**Formation energy and density of states near the Fermi level in a set of crystals of space group R3m**

The table below lists the formation energy and density of states near the Fermi level of 10 crystals of space group R3m, all calculated with LDA in VASP.

```
crystal	formation energy (eV/atom)	DOS within 0.2 eV of the Fermi level (states/eV per atom)
Si3Ge3Sn2C2	0.477	0.199
GePb9	0.306	0.260
SiPbBi2	0.282	0.567
Hf2Si3Sn2C3	0.251	0.320
MgSiSb2	0.109	0.355
Hg2TeS	-0.149	0.081
ZnSiAsP	-0.177	0.062
Ga2SbP	-0.185	0.040
ReSeS	-0.304	0.650
Zr2Hf2C3N	-1.321	0.161
```

In this table the formation energy and the density of states near the Fermi level are not related in any clear way. The highest density of states near the Fermi level belongs to ReSeS (0.650 states/eV per atom). The lowest density of states near the Fermi level belongs to Ga2SbP (0.040 states/eV per atom).